Defect formation energy, outward shift of the neighbours and maximum shift of a host atom, point defects in crystals that contain selenium

8 point defects in crystals that contain selenium with their defect formation energy, outward shift of the neighbours and maximum shift of a host atom, calculated with PET-OMAD-S in UPET.

```
crystal,crystal structure,defect,defect formation energy (eV),mean outward shift of neighbours (Å),max. shift of a host atom (Å)
ZnCu2SiSe4,I-4,"Zn-on-Si antisite, cell of 32 atoms",0.3,0.086,0.105
HfTeSe,–,"Te-on-Se antisite, sheet, cell of 48 atoms",0.7,0.025,0.042
Sb2TeSe2,–,"Te-on-Sb antisite (next to 3 Se and 3 Te), sheet, cell of 35 atoms",0.8,-0.039,0.044
LiIn2CuSe4,I-4,"Cu-on-Li antisite, cell of 32 atoms",1.7,-0.095,0.096
Ir3Te4Se4,P-1,"Ir-on-Te antisite (site 2 of 2), cell of 33 atoms",2.3,-0.107,0.333
PtTeSe,P3m1,"Pt-on-Te antisite, cell of 27 atoms",1.6,-0.116,0.384
Zn6TeSe3S2,P3m1,"Zn vacancy (site 5 of 6), cell of 35 atoms",1.5,-0.242,0.295
LiLu4AlSe8,F-43m,"Se vacancy (next to 1 Al), cell of 27 atoms",3.3,-0.467,0.467
```

Defect formation energy ranges from 0.3 eV for the Zn-on-Si antisite in ZnCu2SiSe4 to 3.3 eV for the Se vacancy in LiLu4AlSe8. Outward shift of the neighbours tends to fall as defect formation energy rises in this table. Against the trend, the Cu-on-Li antisite in LiIn2CuSe4 has a higher defect formation energy than the Zn vacancy in Zn6TeSe3S2, 1.7 eV against 1.5 eV, while its outward shift of the neighbours of -0.095 Å is larger than the -0.242 Å of the Zn vacancy in Zn6TeSe3S2.